**Results for crystals that contain aluminium: density of states near the Fermi level, degree of spin polarisation near the Fermi level and net spin moment per atom**

The density of states near the Fermi level, degree of spin polarisation near the Fermi level and net spin moment per atom shown here for 10 crystals that contain aluminium come from RPBE calculations run in SIESTA. For the structures, we relied on a prior relaxation with PBEsol. The mean atomic mass isn't a calculated result. It follows directly from the formula.

| crystal | structure | DOS within 0.2 eV of the Fermi level (states/eV per atom) | degree of spin polarisation (%) | net moment per atom (μB) | mean atomic mass (u) |
|---|---|---|---|---|---|
| Y2V2AlSb | Amm2 | 0.837 | 3 | 0.638 | 71 |
| Y2AlFe2Sb | Amm2 | 0.982 | 9 | 0.461 | 73 |
| AlFe2Cu | Pmmm | 0.499 | 27 | 1.134 | 51 |
| Y2Mn2AlSb | Amm2 | 1.156 | 28 | 0.997 | 73 |
| AlCo2Rh | R-3m | 1.185 | 32 | 0.679 | 62 |
| AlCoRh | P3m1 | 0.892 | 39 | 0.372 | 63 |
| Mn2AlCu | Pmmm | 0.753 | 43 | 1.411 | 50 |
| MnAlFePt | F-43m | 0.589 | 77 | 1.016 | 83 |
| AlRuBi2O6 | R-3 | 0.432 | 90 | 0.097 | 64 |
| MnAlFeCo | F-43m | 1.007 | 96 | 0.753 | 49 |

Knowing the degree of spin polarisation near the Fermi level of a crystal here doesn't tell you much about its density of states near the Fermi level.